For each of 13 crystals of space group I4/mmm, the elastic constant C13 and mean nearest-neighbour distance were calculated with SevenNet-l3i5, using SevenNet, and are entered in the table.

| crystal | C13 (GPa) | mean nearest-neighbour distance (Å) |
|---|---|---|
| Ta3NbIr4 | 245.13 | 2.80 |
| Zr2TiN2O | 177.78 | 2.22 |
| Ni2RuSi6 | 170.41 | 2.36 |
| Ni2IrSi6 | 163.07 | 2.37 |
| FeCo2Ni | 152.28 | 2.45 |
| Zr5CN4 | 132.08 | 2.30 |
| Au | 121.67 | 2.87 |
| LiTlAg2 | 48.71 | 2.99 |
| Sr2Ti2P2OF2 | 47.50 | 2.38 |
| Mg2Al5 | 46.95 | 2.88 |
| Cs2AuF4 | 21.06 | 2.46 |
| Ca | 14.27 | 3.79 |
| Na | 7.13 | 3.63 |

Ca has the largest mean nearest-neighbour distance, at 3.79 Å. Zr2TiN2O has the smallest, at 2.22 Å. Where the elastic constant C13 is higher, the mean nearest-neighbour distance tends to be smaller. Ta3NbIr4 goes against this: its elastic constant C13 is higher than that of Zr5CN4 (245.13 GPa against 132.08 GPa), yet its mean nearest-neighbour distance of 2.80 Å is larger than the 2.30 Å of Zr5CN4.